Calculations with PET-OMAD-S in UPET gave the elastic constant C33 and Poisson's ratio of 8 crystals that contain indium, which are collected in this table.

```json
[
  {"crystal": "Ga3In2As4P", "structure": "R3m", "C33 (GPa)": 121.7, "Poisson's ratio": 0.28},
  {"crystal": "InB2SbP2", "structure": "P3m1", "C33 (GPa)": 220.1, "Poisson's ratio": 0.27},
  {"crystal": "In2CuAsTe2", "structure": "I-4m2", "C33 (GPa)": 66.4, "Poisson's ratio": 0.32},
  {"crystal": "AlInAs2", "structure": "P-4m2", "C33 (GPa)": 84.8, "Poisson's ratio": 0.29},
  {"crystal": "Ga2In3As3P2", "structure": "R3m", "C33 (GPa)": 118.7, "Poisson's ratio": 0.29},
  {"crystal": "Ga3In4BSb8", "structure": "P3m1", "C33 (GPa)": 99.3, "Poisson's ratio": 0.30},
  {"crystal": "InAs", "structure": "wurtzite", "C33 (GPa)": 98.7, "Poisson's ratio": 0.30},
  {"crystal": "In8SbAs4P3", "structure": "R3m", "C33 (GPa)": 101.5, "Poisson's ratio": 0.30}
]
```

No crystal in the table had an elastic constant C33 above that of InB2SbP2, which was 220.1 GPa, or below that of In2CuAsTe2, which was 66.4 GPa. Where the elastic constant C33 was higher, the Poisson's ratio was usually lower. In8SbAs4P3 and AlInAs2 went against this. With an elastic constant C33 of 101.5 GPa, In8SbAs4P3 exceeded AlInAs2, at 84.8 GPa, yet the Poisson's ratio of In8SbAs4P3 was 0.30 and thus higher than the 0.29 of AlInAs2. Of the crystals in the table, 4 contain phosphorus. Their elastic constant C33 averaged 140.5 GPa, whereas the others averaged 87.3 GPa.